## Lattice parameter a and formation energy computed for crystals of space group P-62m that contain germanium

Calculated quantities: lattice parameter a and formation energy. Set: 13 crystals of space group P-62m that contain germanium. Method: SevenNet-0. Program: SevenNet.

| crystal | a (Å) | formation energy (eV/atom) |
|---|---|---|
| ScRuGe | 7.0353 | −0.8279 |
| TiReGe | 7.0141 | −0.4688 |
| ScRhGe | 6.7657 | −1.0263 |
| HfRhGe | 6.6796 | −0.8861 |
| Pt6SiGe2 | 6.6475 | −0.4568 |
| ScFeGe | 6.4937 | −0.6235 |
| ScNiGe | 6.4302 | −0.8134 |
| MgFeGe | 6.3340 | −0.2179 |
| PtWGe | 6.3236 | 0.0062 |
| Hf3Co3Si2Ge | 6.2987 | −0.7633 |
| PdWGe | 6.2905 | −0.0281 |
| CoWGe | 6.0167 | −0.0866 |
| Co3W3Si2Ge | 5.9396 | −0.3007 |

Of all entries, ScRuGe has the largest lattice parameter a, 7.0353 Å, and Co3W3Si2Ge the smallest, 5.9396 Å. A higher formation energy is mostly accompanied by a smaller lattice parameter a. Compare PtWGe (formation energy 0.0062 eV/atom, lattice parameter a 6.3236 Å) with Co3W3Si2Ge (formation energy −0.3007 eV/atom, lattice parameter a 5.9396 Å). Here the crystal with the higher formation energy has the larger lattice parameter a. Mean lattice parameter a: 6.0850 Å for the 3 crystals that contain cobalt, 6.6014 Å for the remaining crystals.